Calculations with PBE+D3, run in CP2K, provide the density and mean nearest-neighbour distance of the 6 crystals of space group Amm2 that contain arsenic below. The mean atomic mass listed here derives from the formula and needs no calculation.

| crystal | mean atomic mass (u) | density (g/cm³) | mean nearest-neighbour distance (Å) |
|---|---|---|---|
| AlB5As6 | 44.21 | 3.7 | 1.99 |
| Ga4AsP3 | 55.84 | 4.4 | 2.38 |
| Al4SbAs3 | 56.81 | 3.8 | 2.50 |
| Ga3InAs4 | 77.96 | 5.2 | 2.50 |
| Ga4SbAs3 | 78.18 | 5.2 | 2.50 |
| Al4Sb3As | 68.52 | 4.1 | 2.59 |

A mean density of 4.9 g/cm³ holds for the 3 crystals that contain gallium, against 3.9 g/cm³ for the rest. As a rule, the density is higher where the mean atomic mass is higher, with some exceptions. One exception involves Al4SbAs3 and Ga4AsP3. The mean atomic mass of Al4SbAs3 (56.81 u) exceeds that of Ga4AsP3 (55.84 u), while its density (3.8 g/cm³) is lower than that of Ga4AsP3 (4.4 g/cm³). More room per atom makes Al4SbAs3 less dense than Ga4AsP3: the volume per atom is 24.829 Å³ for Al4SbAs3 and 21.269 Å³ for Ga4AsP3, which more than offsets the heavier atoms of Al4SbAs3.